**Point defects in crystals that contain oxygen: maximum gap near the Fermi level and maximum atomic spin moment**

Here we collect the maximum gap near the Fermi level and maximum atomic spin moment of 20 point defects in crystals that contain oxygen. The values come from calculations with HSE06@PBE, run in GPAW 26.7.0. The crystal structures had been relaxed with PBEsol before these calculations.

```
crystal     crystal structure                                             defect  max. gap near the Fermi level (eV)  max. spin moment of an atom (μB)
GeSnO4                   Cmmm                          P-doped, cell of 24 atoms                                0.75                              0.27
MgTa2O6                Pmn2_1                          P-doped, cell of 36 atoms                                1.98                              0.23
AlGa3O6                    Cm                                            8.33% N                                2.37                              0.23
HfO2                   P2_1/c                                            12.5% N                                2.44                              0.26
Si2SnO6                    C2                         Bi-doped, cell of 36 atoms                                2.46                              0.14
Al2AsPO8                  I-4                       Al vacancy, cell of 23 atoms                                3.03                              0.45
CO2                      Ima2                                            4.17% P                                3.12                              0.35
RbSn2P3O12                R-3                         Bi-doped, cell of 36 atoms                                3.16                              0.16
SiGeO4                     Pc                   H interstitial, cell of 25 atoms                                3.18                              0.23
Si2N2O                 Cmc2_1                                            16.7% P                                3.19                              0.29
MgCO3                    R-3c                          N-doped, cell of 30 atoms                                3.19                              0.29
Al2H2SO3                    –  Al vacancy (4-fold site), sheet, cell of 31 atoms                                3.25                              0.19
ZrHf3O8                  Pmm2                          N-doped, cell of 24 atoms                                3.31                              0.22
Li3Al2GaO6               C2/m                         Hg-doped, cell of 36 atoms                                3.50                              0.22
SiO2                     Ima2                                            4.17% N                                3.55                              0.28
YNbO4                    P2/c                          W-doped, cell of 24 atoms                                3.58                              0.61
YTaO4                    P2/c                 Y-on-Ta antisite, cell of 24 atoms                                4.21                              0.30
ZrHfO4                 I4_1/a                  Li interstitial, cell of 25 atoms                                4.74                              0.15
Si2GeO6                    C2                                            12.5% B                                5.33                              0.15
Si3GeO8                    C2                          B-doped, cell of 24 atoms                                5.44                              0.18
```

The maximum atomic spin moment ranges from 0.14 μB for Bi-doped Si2SnO6 to 0.61 μB for W-doped YNbO4. The maximum atomic spin moment and the maximum gap near the Fermi level appear unrelated in this table.